This section reports the lattice parameter a, elastic constant C44, minimum optical phonon frequency and elastic constant C11 of 13 crystals with the cubic perovskite structure. The values were computed at the PET-MAD-S 1.6 level using UPET.

| crystal | a (Å) | C44 (GPa) | min. optical phonon at Γ (cm⁻¹) | C11 (GPa) |
|---|---|---|---|---|
| KGeI3 | 5.894 | 7.2 | -85.05 | 45.1 |
| PbTiO3 | 3.934 | 102.4 | -168.25 | 294.5 |
| LiPbH3 | 3.753 | 29.7 | -368.58 | 94.7 |
| BaNaF3 | 4.202 | 26.0 | 32.80 | 157.9 |
| BaTiO3 | 3.994 | 125.7 | -210.48 | 302.1 |
| LiCdF3 | 4.337 | 8.0 | -240.91 | 139.1 |
| SrSnO3 | 4.061 | 90.8 | 83.81 | 322.2 |
| KBaF3 | 4.657 | 1.1 | -158.01 | 143.8 |
| PbZrO3 | 4.157 | 67.1 | -145.49 | 325.0 |
| NaMoN3 | 3.943 | 26.2 | -331.76 | 411.6 |
| RbHgCl3 | 5.289 | 9.9 | 44.89 | 55.6 |
| CsZnF3 | 4.214 | 46.9 | 117.96 | 107.0 |
| NaMoSe3 | 4.987 | 10.3 | -140.17 | 69.3 |

The elastic constant C44 ranges from 1.1 GPa for KBaF3 to 125.7 GPa for BaTiO3. In general, the elastic constant C44 falls as the lattice parameter a rises, though not in every case. The tendency does not hold for BaTiO3 and LiPbH3: BaTiO3 has the larger lattice parameter a, 3.994 Å against 3.753 Å, but a higher elastic constant C44, 125.7 GPa against 29.7 GPa. The mean elastic constant C44 is 96.5 GPa for the 4 crystals that contain oxygen. It is 18.4 GPa for all other crystals in the table. PbTiO3 and NaMoN3 have nearly the same lattice parameter a, at 3.934 Å and 3.943 Å. Their elastic constants C44, however, differ clearly: 102.4 GPa and 26.2 GPa. A negative value in this table denotes an imaginary phonon frequency. An imaginary frequency indicates that the structure is not stable in this form.